Calculated entropy at 298 K and volume per atom for crystals that contain chromium

Listed below are 8 crystals that contain chromium together with their entropy at 298 K and volume per atom, as obtained from calculations with PET-OMAD-S in UPET.

| crystal | structure | entropy at 298 K (J/(K·mol of atoms)) | volume per atom (Å³) |
|---|---|---|---|
| CrB | I4_1/amd | 13.5 | 8.1 |
| CrSi2 | P6_222 | 17.9 | 11.6 |
| CrSi2 | P6_422 | 17.9 | 11.6 |
| CaCrO4 | I4_1/amd | 20.4 | 13.5 |
| Cr3Sn | Pm-3n | 26.0 | 13.2 |
| CrMo3 | Fm-3m | 27.9 | 14.4 |
| CrW | CsCl type | 28.1 | 13.5 |
| CrW3 | Fm-3m | 31.6 | 14.7 |

- Ordering the crystals by volume per atom shows that the entropy at 298 K mostly follows. Those with a larger volume per atom usually have a higher entropy at 298 K.
- Against this tendency, CaCrO4 has a larger volume per atom than Cr3Sn (13.5 Å³ and 13.2 Å³) but a lower entropy at 298 K (20.4 J/(K·mol of atoms) and 26.0 J/(K·mol of atoms)).
- The largest volume per atom in the table belongs to CrW3 (14.7 Å³), whereas the smallest volume per atom is found for CrB (8.1 Å³).